Change in volume per atom and distance to the site's neighbours of point defects in crystals that contain molybdenum

Each row of the table is one of 13 point defects in crystals that contain molybdenum, and the columns give its change in volume per atom and distance to the site's neighbours. The numbers were calculated in SevenNet with SevenNet-l3i5+D3(BJ).

```
crystal     crystal structure                                                                defect  change in volume (%)  mean distance to neighbours (Å)
W2Mo2Te3S5               P3m1                                            Bi-doped, cell of 36 atoms                   0.6                            3.106
Mo4Te3Se5                P3m1                                            Bi-doped, cell of 36 atoms                   0.4                            2.822
Mo2TeSe3               Pmn2_1                                            Sb-doped, cell of 24 atoms                   4.3                            2.798
MoTeSe                  P-6m2                                             W-doped, cell of 24 atoms                   0.0                            2.710
WMoTeSe3                 P3m1                                            Br-doped, cell of 24 atoms                   0.6                            2.604
MoSnS4                  P-6m2                                            Sb-doped, cell of 24 atoms                   0.8                            2.573
WMoTeS3                  P3m1                                            As-doped, cell of 24 atoms                  −0.8                            2.565
Mo4TeS7                    Pm                                                              12.5% Re                   0.0                            2.485
WMoSe4                  P-3m1                                             V-doped, cell of 36 atoms                  −0.2                            2.472
MoS2                 P6_3/mmc  P-doped, +0.75% biaxial strain in the (0001) plane, cell of 24 atoms                  −0.4                            2.413
W3MoS8                   Pmm2                                             P-doped, cell of 24 atoms                   0.1                            2.406
WMo3S8                   Imm2                                            Cr-doped, cell of 24 atoms                  −1.0                            2.332
WMoSe2S2                   Pm                                                               12.5% N                  −0.8                            2.080
```

As a rule, the distance to the site's neighbours is larger where the change in volume per atom is larger. This is a tendency, not a strict law. Compare P-doped W3MoS8 with As-doped WMoTeS3. Although P-doped W3MoS8 has the larger change in volume per atom (0.1 %, against −0.8 %), its distance to the site's neighbours of 2.406 Å is smaller than the 2.565 Å of As-doped WMoTeS3.

The 8 crystals that contain sulfur have a mean change in volume per atom of −0.2 %. The others have a mean of 1.0 %. The largest change in volume per atom here is that of Sb-doped Mo2TeSe3, 4.3 %, and the smallest is that of Cr-doped WMo3S8, −1.0 %.